Computed outward shift of the neighbours and defect formation energy for point defects in crystals that contain ruthenium

Here we collect outward shift of the neighbours and defect formation energy of 13 point defects in crystals that contain ruthenium, each value calculated with PET-MAD-S 1.6 using UPET 0.3.1.

```
crystal      crystal structure                                                                 defect  mean outward shift of neighbours (Å)  defect formation energy (eV)
YRu2Si2                 I4/mmm                                           Si vacancy, cell of 24 atoms                                −0.090                           4.6
TaRuN                   P4/nmm                                    Ta-on-Ru antisite, cell of 24 atoms                                −0.053                          −1.5
PtRu                   WC type                                           Pt vacancy, cell of 35 atoms                                −0.065                           1.0
RuSi                 CsCl type                                           Si vacancy, cell of 31 atoms                                 0.053                           1.2
GaRu3                 P6_3/mmc                                    Ga-on-Ru antisite, cell of 24 atoms                                 0.010                          −0.5
Ti4TaNbRu6                I4mm                      Ta-on-Ti antisite (site 3 of 4), cell of 24 atoms                                 0.005                           1.0
LuRu2Si2                I4/mmm                                    Ru-on-Lu antisite, cell of 25 atoms                                −0.007                           3.9
Al12CoRu                  Amm2                   Al vacancy (next to 9 Al and 2 Ru), cell of 27 atoms                                −0.042                           1.3
Ti5NbRu6                I4/mmm                             Ti vacancy (site 2 of 3), cell of 23 atoms                                 0.021                           3.4
GaRu                    P4/mmm  Ga vacancy, −1.5% biaxial strain in the (001) plane, cell of 31 atoms                                 0.007                           3.4
Al6Cu2Ru                 P-3m1                                    Al-on-Cu antisite, cell of 36 atoms                                 0.116                           0.8
Al4Ir2Ru2Mo               P3m1            Ru-on-Ir antisite (next to 7 Al and 1 Ru), cell of 36 atoms                                −0.020                           1.3
IrRu                    P4/mmm                                    Ru-on-Ir antisite, cell of 32 atoms                                −0.011                           0.2
```

The defect formation energy and the outward shift of the neighbours vary here without any clear connection. The outward shift of the neighbours is largest for the Al-on-Cu antisite in Al6Cu2Ru (0.116 Å) and smallest for the Si vacancy in YRu2Si2 (−0.090 Å). The energies listed are for neutral defects, where atoms move to or from the pure elements.